Table of minimum direct gap and effective electron mass for crystals that contain sulfur

The minimum direct gap and effective electron mass shown here for 14 crystals that contain sulfur are calculated values. GPAW was used, with GLLB-SC as the method. Prior to these calculations, the structures were relaxed with r2SCAN+rVV10.

| crystal | minimum direct gap (eV) | electron mass (mₑ) |
|---|---|---|
| GeSnSeS (Pm) | 1.46 | 0.47 |
| SnPbSeS (Amm2) | 1.41 | 0.23 |
| HfSn2Se3S3 (Cm) | 1.53 | 0.75 |
| Ga2SeS (P-6m2) | 2.14 | 0.21 |
| Ge4Te3S (Pm) | 0.39 | 0.19 |
| Sc2Ge2S5 (P-3m1) | 1.49 | 0.40 |
| MgSnS2 (P4/nmm) | 2.10 | 0.66 |
| ScGeBi3S7 (P3m1) | 1.71 | 0.28 |
| W4TeS7 (R3m) | 2.08 | 0.60 |
| Sn2SeS (Pmc2_1) | 1.46 | 0.26 |
| W2Mo2Se7S (P3m1) | 0.88 | 0.65 |
| PbS (P6_3mc) | 1.07 | 0.25 |
| ZrSn2Se3S3 (Cm) | 1.42 | 0.79 |
| Sn4Se3S (Pm) | 1.44 | 0.24 |

The largest effective electron mass in the table is found for ZrSn2Se3S3 (0.79 mₑ), the smallest for Ge4Te3S (0.19 mₑ). The effective electron mass cannot be told from the minimum direct gap here, since no clear relation between the two is found. Although the minimum direct gap is nearly the same for SnPbSeS (1.41 eV) and ZrSn2Se3S3 (1.42 eV), their effective electron mass is not: 0.23 mₑ for SnPbSeS, 0.79 mₑ for ZrSn2Se3S3.